**Crystals of two elements and their effective hole mass, effective electron mass and band gap**

Below you'll find effective hole mass, effective electron mass and band gap for 7 crystals of two elements. These are calculated values. I used SIESTA with WC. The structures were relaxed first, with r2SCAN. These calculations used them as they were.

| crystal | hole mass (mₑ) | electron mass (mₑ) | band gap (eV) |
|---|---|---|---|
| Sr2Si (Pnma) | 0.19 | 0.154 | 0.33 |
| Sr2Ge (Pnma) | 0.20 | 0.111 | 0.39 |
| Cu2S (Pn-3m) | 0.52 | 0.228 | 1.53 |
| Ag2S (Pn-3m) | 0.62 | 0.337 | 1.68 |
| Sr3As4 (Fdd2) | 0.99 | 0.328 | 0.61 |
| Sr3P4 (Fdd2) | 1.15 | 0.693 | 0.81 |
| Li2S (Pn-3m) | 2.79 | 0.391 | 2.80 |

If you sort by effective hole mass, the effective electron mass mostly rises along with it. A larger effective hole mass tends to mean a larger effective electron mass. Compare Sr2Ge with Sr2Si. Sr2Ge has a larger effective hole mass (0.20 mₑ against 0.19 mₑ). Its effective electron mass, though, is smaller: 0.111 mₑ against 0.154 mₑ. Li2S has the largest effective hole mass, at 2.79 mₑ. Sr2Si has the smallest, at 0.19 mₑ.